Calculated mean nearest-neighbour distance and band gap of crystals that contain magnesium

Using SIESTA with vdW-DF-cx, the mean nearest-neighbour distance and band gap were computed for 17 crystals that contain magnesium. The table below summarises the results. The mean atomic mass was determined from the chemical formula and not from the calculations.

```
crystal              mean atomic mass (u)  mean nearest-neighbour distance (Å)  band gap (eV)
CaMg3F8 (Pm-3m)                        22                                2.205           6.22
MgSnN2 (I-42d)                         43                                2.107           1.00
MgGeP2 (Pna2_1)                        40                                2.402           1.33
Mg2ZnHgTe4 (Cm)                       103                                2.745           1.10
MgHgSe2 (P3m1)                         96                                2.634           0.45
MgB2 (P6/mmm)                          15                                2.029           0.00
CaLi4MgSn2 (R-3m)                      41                                2.884           0.00
Mg2Cd3Te4Se (R3m)                      98                                2.741           0.71
MgSiN2 (Pna2_1)                        20                                1.841           4.03
Mg2TiGeSe6 (R3)                        64                                2.577           0.00
Mg5Zn2S7 (Immm)                        34                                2.587           0.99
Mg2AgAu (P4/mmm)                       88                                2.846           0.00
Mg2Hg3Te4Se (R3m)                     124                                2.736           0.00
Mg3Sb2As2P2 (P-42m)                    59                                2.694           0.00
MgZn3Te4 (P3m1)                        91                                2.691           1.32
MgF2 (P6_3/mmc)                        21                                1.954           5.53
Mg2HgSn2S5 (I4/mmm)                    65                                2.656           0.00
```

The table showed a tendency for the mean nearest-neighbour distance to be larger in crystals where the mean atomic mass was higher. Compared with CaLi4MgSn2, MgHgSe2 had a higher mean atomic mass, 96 u against 41 u, and yet a smaller mean nearest-neighbour distance, 2.634 Å against 2.884 Å, contrary to the tendency. The largest mean nearest-neighbour distance in the table was that of CaLi4MgSn2 (2.884 Å), and the smallest was that of MgSiN2 (1.841 Å).